## Calculated formation energy, volume per atom and maximum atomic spin moment for crystals of space group R3

The table lists formation energy, volume per atom and maximum atomic spin moment for 12 crystals of space group R3. All values were calculated at the PBE+U level with VASP.

```json
[
  {"crystal": "Mn3SbO4F3", "formation energy (eV/atom)": -2.25, "volume per atom (Å³)": 22.47, "max. spin moment of an atom (μB)": 4.62},
  {"crystal": "NbVPbO6", "formation energy (eV/atom)": -2.47, "volume per atom (Å³)": 13.80, "max. spin moment of an atom (μB)": 0.00},
  {"crystal": "Ca3Co3B4O12", "formation energy (eV/atom)": -2.64, "volume per atom (Å³)": 12.16, "max. spin moment of an atom (μB)": 2.70},
  {"crystal": "Cr2InBiO6", "formation energy (eV/atom)": -2.03, "volume per atom (Å³)": 12.05, "max. spin moment of an atom (μB)": 2.94},
  {"crystal": "MnCr2SbO6", "formation energy (eV/atom)": -2.05, "volume per atom (Å³)": 11.61, "max. spin moment of an atom (μB)": 4.59},
  {"crystal": "Mg3Mn3B4O12", "formation energy (eV/atom)": -2.70, "volume per atom (Å³)": 11.52, "max. spin moment of an atom (μB)": 4.62},
  {"crystal": "Mn2NiMoO6", "formation energy (eV/atom)": -1.86, "volume per atom (Å³)": 11.29, "max. spin moment of an atom (μB)": 4.58},
  {"crystal": "Ni4B6O15", "formation energy (eV/atom)": -2.05, "volume per atom (Å³)": 11.12, "max. spin moment of an atom (μB)": 1.63},
  {"crystal": "MnFe2AsO6", "formation energy (eV/atom)": -1.73, "volume per atom (Å³)": 10.83, "max. spin moment of an atom (μB)": 4.60},
  {"crystal": "VNi2SbO6", "formation energy (eV/atom)": -1.82, "volume per atom (Å³)": 10.83, "max. spin moment of an atom (μB)": 1.88},
  {"crystal": "Ni3SbO6", "formation energy (eV/atom)": -1.42, "volume per atom (Å³)": 10.62, "max. spin moment of an atom (μB)": 1.77},
  {"crystal": "CrAl2CoO6", "formation energy (eV/atom)": -2.61, "volume per atom (Å³)": 9.13, "max. spin moment of an atom (μB)": 2.93}
]
```

Mn2NiMoO6 and Ni4B6O15 have nearly the same volume per atom, 11.29 Å³ and 11.12 Å³. Their maximum atomic spin moment differs clearly: 4.58 μB against 1.63 μB. We see no clear pattern between volume per atom and maximum atomic spin moment in this set. Averaged over the 5 crystals that contain manganese, the maximum atomic spin moment is 4.60 μB. For the rest it is 1.98 μB.